**Table of shear modulus, maximum zone-centre phonon frequency without LO shift, elastic constant C11 and bulk modulus: crystals with the cubic perovskite structure that contain oxygen**

For this sheet I ran LAK calculations in VASP on 7 crystals with the cubic perovskite structure that contain oxygen. The table gives the resulting shear modulus, maximum zone-centre phonon frequency without LO shift, elastic constant C11 and bulk modulus.

\begin{tabular}{lrrrr}
\hline
crystal & shear modulus (GPa) & max. phonon at Γ, no LO shift (cm⁻¹) & C11 (GPa) & bulk modulus (GPa) \\
\hline
TiGeO3 & 90.71 & 556 & 322 & 187 \\
SrTiO3 & 111.77 & 536 & 334 & 179 \\
HfPbO3 & 95.23 & 552 & 336 & 177 \\
SrHfO3 & 107.28 & 577 & 361 & 177 \\
SnPbO3 & 92.03 & 662 & 292 & 168 \\
PbZrO3 & 83.88 & 524 & 307 & 164 \\
SrZrO3 & 95.25 & 545 & 330 & 163 \\
\hline
\end{tabular}

The maximum zone-centre phonon frequency without LO shift and the bulk modulus do not appear to be related in any clear way here. The maximum zone-centre phonon frequency without LO shift is highest for SnPbO3, with 662 cm⁻¹, and lowest for PbZrO3, with 524 cm⁻¹. In the series SrTiO3 536 cm⁻¹, SrZrO3 545 cm⁻¹, SrHfO3 577 cm⁻¹, one element moves down its group and the maximum zone-centre phonon frequency without LO shift increases every time.